For 14 crystals of space group C2/m, the table gives the net spin moment per atom and band gap on the k-point mesh as calculated with r2SCAN in VASP. All crystal structures are relaxed beforehand with PBE+U. A gap below 0.1 eV counts as zero. Unlike the other columns, the mean atomic mass comes directly from the formula rather than from the calculations.

| crystal | net moment per atom (μB) | gap on the k-point mesh (eV) | mean atomic mass (u) |
|---|---|---|---|
| KLiCoO2 | 0.000 | 1.6 | 27.39 |
| Li3CoNi4O8 | 0.375 | 0.0 | 27.66 |
| Li3Mn2AgO6 | 0.000 | 1.2 | 27.88 |
| K2MnF5 | 0.500 | 0.0 | 28.52 |
| Sr2Mg2NiF10 | 0.134 | 3.5 | 31.50 |
| Cr9Ag2O19 | 0.600 | 0.0 | 32.92 |
| RbK7Mn2O6 | 0.000 | 0.2 | 35.31 |
| Sr4TiV3O12 | 0.150 | 0.0 | 37.16 |
| V7PbO12 | 0.140 | 0.0 | 37.79 |
| Mn4In2O9 | 1.000 | 0.1 | 39.56 |
| Ba2CaV3O9 | 0.200 | 0.2 | 40.77 |
| Rb4K2Fe2O5 | 0.000 | 1.7 | 47.06 |
| CsCoTe2O8 | 0.000 | 0.9 | 47.92 |
| Ba4FeRe2O12 | 0.211 | 0.0 | 61.56 |

The data show a broad trend in which the net spin moment per atom is smaller where the band gap on the k-point mesh is larger. Compared with Sr4TiV3O12, Mn4In2O9 has a larger band gap on the k-point mesh (0.1 eV against 0.0 eV) but a larger net spin moment per atom (1.000 μB against 0.150 μB), contrary to the trend. Sr2Mg2NiF10 and Li3Mn2AgO6 form a further counterexample. Although Sr2Mg2NiF10 has the larger band gap on the k-point mesh (3.5 eV versus 1.2 eV), it has a larger net spin moment per atom, with 0.134 μB against 0.000 μB for Li3Mn2AgO6.

Calculations of this kind do not show whether all of these crystals can be made, and some of them exist only on paper.